### Effective hole mass and band gap of crystals of four elements

Calculated values of effective hole mass and band gap for 11 crystals of four elements follow. Method: WC. Program: FLEUR MaX-R8.1. Structures had been relaxed with PBEsol before these calculations. The formula, not the calculation, gives the mean atomic mass.

| crystal | structure | hole mass (mₑ) | mean atomic mass (u) | band gap (eV) |
|---|---|---|---|---|
| MgZnGa4O8 | F-43m | 2.352 | 35 | 2.81 |
| AlGaInP3 | Imm2 | 0.230 | 51 | 1.40 |
| MgCdSeS | R3m | 0.390 | 62 | 1.56 |
| Zn2Cd2SeS3 | P3m1 | 0.312 | 66 | 0.68 |
| RbKSn2O3 | R-3m | 0.188 | 59 | 0.93 |
| SrCaMg4Sb4 | C2/m | 0.216 | 71 | 0.81 |
| SrHfAl2O6 | P4/mmm | 0.826 | 42 | 2.16 |
| YScAl2N4 | R-3m | 0.454 | 30 | 0.49 |
| Sc2AlInN4 | R-3m | 0.632 | 36 | 1.32 |
| AlGaIn2P4 | P-42m | 0.207 | 56 | 1.17 |
| MgZn2SeS2 | P3m1 | 0.337 | 50 | 1.70 |

- Crystals with a larger effective hole mass mostly have a lower mean atomic mass.
- MgCdSeS is an exception: its effective hole mass is larger than that of AlGaInP3 (0.390 mₑ against 0.230 mₑ), yet its mean atomic mass is higher (62 u against 51 u).
- The 3 crystals that contain oxygen have a mean effective hole mass of 1.122 mₑ, the others one of 0.347 mₑ.